### Computed density and volume per atom of crystals of the Cu3Au type

This page collects 12 crystals of the Cu3Au type together with their density and volume per atom, which we calculated with PBE using the unnamed plane-wave code. Unlike the other columns, the mean atomic mass comes straight from the formula rather than from the calculations.

\begin{tabular}{lrrr}
\hline
crystal & mean atomic mass (u) & density (g/cm³) & volume per atom (Å³) \\
\hline
Hf3H & 134.12 & 11.74 & 18.97 \\
TaGe3 & 99.71 & 9.44 & 17.54 \\
CsNi3 & 77.25 & 7.80 & 16.45 \\
NiGe3 & 69.15 & 6.99 & 16.43 \\
Cd3I & 116.03 & 6.41 & 30.06 \\
Sn3S & 97.05 & 6.29 & 25.61 \\
ZrV3 & 61.01 & 6.27 & 16.17 \\
Sr3Os & 113.27 & 6.01 & 31.29 \\
Mg3Hf & 62.85 & 4.79 & 21.81 \\
Cs3Hf & 144.31 & 3.75 & 63.88 \\
K3Ge & 47.48 & 1.87 & 42.19 \\
K3Br & 49.30 & 1.58 & 51.91 \\
\hline
\end{tabular}

On the whole, the volume per atom runs against the density: where the density is higher, the volume per atom tends to be smaller. Hf3H and ZrV3 break the pattern: Hf3H has the higher density of the two (11.74 g/cm³ versus 6.27 g/cm³), and still its volume per atom (18.97 Å³) is larger than that of ZrV3 (16.17 Å³). Hf3H ends up denser than ZrV3 even though its volume per atom is larger. The explanation lies in the mean atomic mass, 134.12 u for Hf3H against 61.01 u for ZrV3, because density is that mass divided by the volume per atom. Cs3Hf shows the largest volume per atom in this set, 63.88 Å³, and ZrV3 the smallest, 16.17 Å³. Volumes from PBE are usually a little larger than measured values, so the densities here are likely slightly too low.